**Results for point defects in crystals that contain selenium: maximum gap near the Fermi level and distance to the site's neighbours**

Values of maximum gap near the Fermi level and distance to the site's neighbours for 8 point defects in crystals that contain selenium are given below. They were calculated with VASP at the LAK level.

| crystal | crystal structure | defect | max. gap near the Fermi level (eV) | mean distance to neighbours (Å) |
|---|---|---|---|---|
| WSeS | – | 25% As, sheet | 1.5 | 2.57 |
| Cd4Se3S | P-43m | Br-doped, cell of 32 atoms | 1.3 | 2.97 |
| ZnCd2SeS2 | Imm2 | 25% In | 1.2 | 2.64 |
| Pb6SeS5 | C2/m | 16.7% Bi | 1.2 | 2.98 |
| Li4PbSe2I2 | P4/mmm | 25% S | 1.0 | 2.62 |
| Bi2Sb2Te4SeS | – | Pb-doped, sheet, cell of 20 atoms | 1.0 | 3.25 |
| PbSe | rock salt | 25% Bi | 0.5 | 3.15 |
| ZrPtSe2S2 | – | 25% I, sheet | 0.3 | 3.22 |

The maximum gap near the Fermi level ranges from 0.3 eV for ZrPtSe2S2 with 25% I to 1.5 eV for WSeS with 25% As. The maximum gap near the Fermi level and the distance to the site's neighbours tend to move in opposite directions in this table. Br-doped Cd4Se3S and Li4PbSe2I2 with 25% S go against this tendency. Br-doped Cd4Se3S has the larger maximum gap near the Fermi level of the two (1.3 eV against 1.0 eV). Yet its distance to the site's neighbours is larger: 2.97 Å against 2.62 Å.